**Gold vacancies: defect formation energy, maximum shift of a host atom and outward shift of the neighbours**

Below are the defect formation energy, maximum shift of a host atom and outward shift of the neighbours of 9 gold vacancies. They come from PBEsol calculations in the unnamed code.

| crystal | crystal structure | defect | defect formation energy (eV) | max. shift of a host atom (Å) | mean outward shift of neighbours (Å) |
|---|---|---|---|---|---|
| ThAl2Au2 | P4/nmm | Au vacancy (4-fold site), cell of 29 atoms | 2.025 | 0.243 | −0.243 |
| CuAu5Sn6 | R-3 | Au vacancy (site 3 of 3), cell of 23 atoms | 0.660 | 0.159 | −0.106 |
| Cs4Au6S5 | P31m | Au vacancy, cell of 29 atoms | 1.176 | 0.344 | −0.070 |
| AuPt | P4/mmm | Au vacancy, cell of 31 atoms | 1.361 | 0.091 | −0.057 |
| AgAu2Pt3 | Amm2 | Au vacancy (site 1 of 2), cell of 35 atoms | 0.792 | 0.092 | −0.054 |
| AuPd2 | Immm | Au vacancy, cell of 26 atoms | 1.696 | 0.077 | −0.048 |
| Ag2Au | Cm | Au vacancy (site 2 of 4), cell of 35 atoms | 0.904 | 0.047 | −0.043 |
| LiAu2 | CdI2 type | Au vacancy, +1.2% biaxial strain in the (0001) plane, cell of 26 atoms | 0.536 | 0.055 | −0.037 |
| AgAu3 | R-3m | Au vacancy (site 1 of 4), cell of 31 atoms | 0.533 | 0.069 | −0.030 |

In most cases, a larger maximum shift of a host atom goes with a smaller outward shift of the neighbours. The Au vacancy in AgAu3 and the Au vacancy in Ag2Au go against this trend. The maximum shift of a host atom of the Au vacancy in AgAu3 is larger (0.069 Å against 0.047 Å). Yet its outward shift of the neighbours is larger: −0.030 Å against −0.043 Å. The outward shift of the neighbours is largest for the Au vacancy in AgAu3, at −0.030 Å, and smallest for the Au vacancy in ThAl2Au2, at −0.243 Å. Neutral defects are assumed throughout. Energies refer to the pure elements as the source and sink of atoms.